This table holds calculated change in volume per atom, maximum gap near the Fermi level and substitution energy for 14 point defects in crystals that contain aluminium. The method was PBE, and the program VASP.

```
crystal    crystal structure                                                             defect  change in volume (%)  max. gap near the Fermi level (eV)  substitution energy (eV)
AlBN2                   P3m1                                         Pb-doped, cell of 36 atoms                  4.53                                 2.0                     8.828
MgAlGaO4                Imma                                         Bi-doped, cell of 28 atoms                  6.63                                 2.2                     7.177
ScAlN2                  C2/m                                         Ge-doped, cell of 24 atoms                  1.33                                 0.9                     3.847
HfAl2CdO6              P-3m1                                         Cu-doped, cell of 40 atoms                 −1.80                                 0.6                     2.027
AlGa2AsP2               P3m1                                         Ge-doped, cell of 24 atoms                  1.32                                 0.8                     1.947
Al2GaN3                 P3m1                                         In-doped, cell of 48 atoms                  1.47                                 2.5                     1.854
Al2O3                   R-3c                                         Ti-doped, cell of 40 atoms                  1.68                                 4.1                     1.479
Al2AsP                   R3m                                         Te-doped, cell of 28 atoms                  1.22                                 1.4                     1.243
AlFeBi2O6                 R3                                         Cd-doped, cell of 30 atoms                 −4.69                                 0.2                     1.113
AlInO3                   R32                                         Ti-doped, cell of 40 atoms                  1.73                                 2.3                     0.567
AlP              zinc blende                                         As-doped, cell of 54 atoms                  0.44                                 1.6                     0.340
NbAlFe2              Heusler                                         Ta-doped, cell of 32 atoms                 −0.01                                 0.3                    −0.212
GaAlN2                 P-4m2                                          O-doped, cell of 32 atoms                  1.10                                 2.3                    −0.747
Al2CS                    R3m  N-doped, −2% biaxial strain in the (0001) plane, cell of 28 atoms                 −0.77                                 1.0                    −1.736
```

As a tendency, the crystals whose change in volume per atom is larger also show a larger maximum gap near the Fermi level. Pb-doped AlBN2 and In-doped Al2GaN3 do not follow the tendency. The change in volume per atom is 4.53 % for Pb-doped AlBN2 and 1.47 % for In-doped Al2GaN3, so larger for Pb-doped AlBN2, while the maximum gap near the Fermi level of Pb-doped AlBN2 (2.0 eV) is smaller than that of In-doped Al2GaN3 (2.5 eV). Likewise, Bi-doped MgAlGaO4 has the larger change in volume per atom when compared with Ti-doped Al2O3, with 6.63 % against 1.68 %. Its maximum gap near the Fermi level is nevertheless smaller: 2.2 eV for Bi-doped MgAlGaO4 and 4.1 eV for Ti-doped Al2O3. The change in volume per atom ranges from −4.69 % for Cd-doped AlFeBi2O6 to 6.63 % for Bi-doped MgAlGaO4.